This table covers 8 crystals that contain silver. The band gap, density, mean nearest-neighbour distance and formation energy shown for each were calculated with r2SCAN+D3(BJ)+SOC, with the unnamed plane-wave code as the code.

```
crystal             band gap (eV)  density (g/cm³)  mean nearest-neighbour distance (Å)  formation energy (eV/atom)
AgBr (zinc blende)            1.4            5.238                                2.684                       -0.50
Al7Ag (Cmmm)                  0.0            3.871                                2.779                        0.03
AgBr (rock salt)              1.2            6.603                                2.869                       -0.57
Cs2InAgF6 (Fm-3m)             2.7            5.458                                2.338                       -2.66
Cs2InAgCl6 (Fm-3m)            1.6            4.083                                2.779                       -1.74
Cs2InAgBr6 (Fm-3m)            0.7            4.842                                2.941                       -1.54
Cs2InAgI6 (Fm-3m)             0.0            5.019                                3.189                       -1.25
AgBr (CsCl type)              0.6            7.065                                3.060                       -0.40
```

- For the formation energy, the range runs from -2.66 eV/atom for Cs2InAgF6 up to 0.03 eV/atom for Al7Ag.
- The formation energy and the band gap mostly move in opposite directions here. A crystal with a higher formation energy usually has a smaller band gap.
- For AgBr (zinc blende) against Cs2InAgBr6 it works the other way: the higher formation energy belongs to AgBr (zinc blende) (-0.50 eV/atom against -1.54 eV/atom), but the band gap of AgBr (zinc blende) is larger (1.4 eV against 0.7 eV).
- On average, the formation energy is -1.80 eV/atom for the 4 crystals that contain indium and -0.36 eV/atom for all others.